For 6 crystals of space group P-3m1 I ran HSE06 calculations in VASP 6.6.1. The table gives the resulting mean nearest-neighbour distance, effective electron mass and band gap.

```
crystal,mean nearest-neighbour distance (Å),electron mass (mₑ),band gap (eV)
La2O3,2.4291,1.002,5.309
CaMg2S3,2.6513,0.452,3.856
Sr2CaSe3,3.0648,0.378,3.053
CaMg2Se3,2.7791,0.357,3.233
Sr2CaTe3,3.2782,0.341,2.399
CaAg2S2,2.6807,0.210,1.868
```

A larger effective electron mass tends to go with a larger band gap, though not in every case. One exception: Sr2CaSe3 has a larger effective electron mass than CaMg2Se3, 0.378 mₑ against 0.357 mₑ, but its band gap is smaller, 3.053 eV against 3.233 eV. La2O3 has the largest band gap in the table, 5.309 eV. CaAg2S2 has the smallest, 1.868 eV.